## Effective electron mass and band gap in crystals that contain nitrogen

Using RPBE as implemented in VASP, the effective electron mass and band gap were computed for 9 crystals that contain nitrogen. The table summarizes these values. Before these calculations, the structures had been relaxed with PBEsol.

| crystal | structure | electron mass (mₑ) | band gap (eV) |
|---|---|---|---|
| SiGe4SnN8 | Pm | 0.3 | 1.99 |
| YSc2In2N5 | R-3m | 0.6 | 1.38 |
| Ge2SnN4 | P2_1/m | 0.2 | 1.25 |
| KTiCuN2 | P-4m2 | 0.9 | 1.16 |
| Sc3In2N5 | Immm | 0.3 | 1.07 |
| Y2ScAlIn4N8 | P3m1 | 0.2 | 0.95 |
| Sc5InN6 | C2/m | 0.4 | 0.67 |
| YSc2Al2N5 | R-3m | 0.3 | 0.46 |
| Sc5GaN6 | C2/m | 0.3 | 0.36 |

In this table, the effective electron mass and the band gap show no clear relation to each other. The largest band gap in the table belongs to SiGe4SnN8 (1.99 eV), while Sc5GaN6 has the smallest (0.36 eV).